**Results for point defects in crystals that contain arsenic: outward shift of the neighbours and maximum shift of a host atom**

We calculated outward shift of the neighbours and maximum shift of a host atom for 16 point defects in crystals that contain arsenic with SevenNet-l3i5+D3(BJ). SevenNet 0.13.0 was used for all runs. The results are listed below.

| crystal | crystal structure | defect | mean outward shift of neighbours (Å) | max. shift of a host atom (Å) |
|---|---|---|---|---|
| AlInAsP | Pmm2 | In vacancy, cell of 31 atoms | -0.34 | 0.448 |
| LaAs3O9 | C222_1 | O vacancy (site 1 of 5), cell of 25 atoms | -0.29 | 0.656 |
| NaAs3H2O9 | P-1 | H vacancy (site 2 of 2), cell of 29 atoms | -0.04 | 0.095 |
| Ga3SbAs2 | Imm2 | Sb-on-Ga antisite (next to 2 As and 2 Sb), cell of 30 atoms | 0.18 | 0.307 |
| AlGa7As8 | Pm | As-on-Ga antisite (site 5 of 5), cell of 32 atoms | 0.06 | 0.071 |
| AlGa3As2P2 | P3m1 | Ga vacancy (site 3 of 3), cell of 31 atoms | -0.25 | 0.375 |
| Ga2AsP | R3m | P vacancy (site 2 of 2), cell of 31 atoms | -0.11 | 0.228 |
| AlAs | wurtzite | Al-on-As antisite, cell of 36 atoms | 0.11 | 0.141 |
| AlGa2As3 | Imm2 | Al vacancy, cell of 29 atoms | -0.31 | 0.316 |
| GaAs | zinc blende | Ga vacancy, cell of 31 atoms | -0.31 | 0.305 |
| Al5SbAs3P | R3m | As vacancy (site 1 of 3), cell of 29 atoms | -0.51 | 1.374 |
| B5SbAs4 | R3m | B vacancy (site 3 of 5), cell of 29 atoms | -0.04 | 0.119 |
| In3AsP2 | I-4m2 | As vacancy, cell of 29 atoms | -0.51 | 0.529 |
| In5AsP4 | Cm | In vacancy (site 4 of 5), cell of 29 atoms | -0.22 | 0.230 |
| Al4GaAs2P3 | R3m | As vacancy (next to 1 Al and 3 Ga), cell of 29 atoms | -0.41 | 0.539 |
| Al4SbAs3 | R3m | Al vacancy (site 3 of 4), cell of 31 atoms | -0.33 | 0.359 |

The Sb-on-Ga antisite in Ga3SbAs2 and the Ga vacancy in GaAs have nearly the same maximum shift of a host atom, 0.307 Å and 0.305 Å. Their outward shifts of the neighbours differ clearly: 0.18 Å against -0.31 Å. Crystals with a larger maximum shift of a host atom mostly have a smaller outward shift of the neighbours. The tendency does not hold for the Sb-on-Ga antisite in Ga3SbAs2 and the H vacancy in NaAs3H2O9. Here the Sb-on-Ga antisite in Ga3SbAs2 has the larger maximum shift of a host atom, 0.307 Å against 0.095 Å, but a larger outward shift of the neighbours, 0.18 Å against -0.04 Å.